This section reports calculated values of the maximum gap near the Fermi level, change in volume per atom and distance to the site's neighbours for 10 silicon-doped crystals. All calculations were carried out in VASP at the PBE level.

| crystal | crystal structure | defect | max. gap near the Fermi level (eV) | change in volume (%) | mean distance to neighbours (Å) |
|---|---|---|---|---|---|
| BiFeO3 | R3c | Si-doped, cell of 30 atoms | 0.34 | -4.326 | 1.862 |
| ScGa2InO6 | R3 | Si-doped, cell of 40 atoms | 2.47 | -1.272 | 1.873 |
| ScAlN2 | R-3m | Si-doped, cell of 32 atoms | 0.47 | -0.948 | 2.013 |
| GaAs | zinc blende | Si-doped, cell of 32 atoms | 0.23 | -0.337 | 2.410 |
| ScAlIn2N4 | P-42m | Si-doped, cell of 32 atoms | 1.25 | -0.289 | 1.799 |
| CaCd2P2 | P-3m1 | Si-doped, cell of 30 atoms | 0.68 | 0.433 | 2.817 |
| AlGa3As3P | Cm | Si-doped, cell of 32 atoms | 0.64 | 0.464 | 2.386 |
| AlGaO3 | R32 | Si-doped, cell of 40 atoms | 3.40 | 1.147 | 1.849 |
| TaNO | P2_1/c | Si-doped, cell of 24 atoms | 1.03 | 2.969 | 1.951 |
| AlTlF4 | I4/mcm | Si-doped, cell of 24 atoms | 3.62 | 9.784 | 1.717 |

Of all crystals listed, Si-doped AlTlF4 shows the largest maximum gap near the Fermi level (3.62 eV). At the other end of the range stands Si-doped GaAs, with 0.23 eV. Ordering the crystals by distance to the site's neighbours shows that the maximum gap near the Fermi level mostly runs the other way. Those with a larger distance to the site's neighbours usually have a smaller maximum gap near the Fermi level. The trend does not hold for all pairs. The distance to the site's neighbours of Si-doped CaCd2P2 is larger than that of Si-doped BiFeO3 (2.817 Å against 1.862 Å), but its maximum gap near the Fermi level is larger (0.68 eV against 0.34 eV).